The following table holds calculated elastic constant C13 and elastic constant C33 for 15 crystals of space group R3m. The calculations used PET-MAD-S 1.6 and were run in UPET. The mean atomic mass requires no calculation of the crystal. It follows from the formula alone.

\begin{tabular}{lrrr}
\hline
crystal & mean atomic mass (u) & C13 (GPa) & C33 (GPa) \\
\hline
PdPtTe2 & 139 & 29 & 48.10 \\
Sr2CdPt & 121 & 18 & 41.60 \\
GaIn3Sb4 & 113 & 25 & 86.26 \\
Zn3Cd4Te6Se & 106 & 26 & 79.75 \\
InBBiAs & 102 & 30 & 143.40 \\
In4AsP2N & 76 & 42 & 145.02 \\
Ca2AuN & 73 & 40 & 111.99 \\
Cu2PBr & 59 & 59 & 124.53 \\
HfTi3P3C & 53 & 118 & 242.57 \\
TiNbN2 & 42 & 187 & 333.09 \\
Si4GePbN8 & 36 & 80 & 505.41 \\
Al3B2As2P3 & 35 & 43 & 237.89 \\
Si4Ge3SnC8 & 34 & 52 & 461.70 \\
Si6GeC3 & 28 & 74 & 334.48 \\
AlInB2N4 & 27 & 103 & 653.21 \\
\hline
\end{tabular}

A higher elastic constant C33 is, for the most part, accompanied by a higher elastic constant C13. The tendency does not hold for Si4GePbN8 and TiNbN2. Although Si4GePbN8 has a higher elastic constant C33 (505.41 GPa, compared with 333.09 GPa), its elastic constant C13 is lower: 80 GPa against 187 GPa. Among the crystals, 5 contain nitrogen. Their elastic constants C13 average 90 GPa, those of the others 47 GPa. The highest elastic constant C13 in the table belongs to TiNbN2, the lowest elastic constant C13 to Sr2CdPt.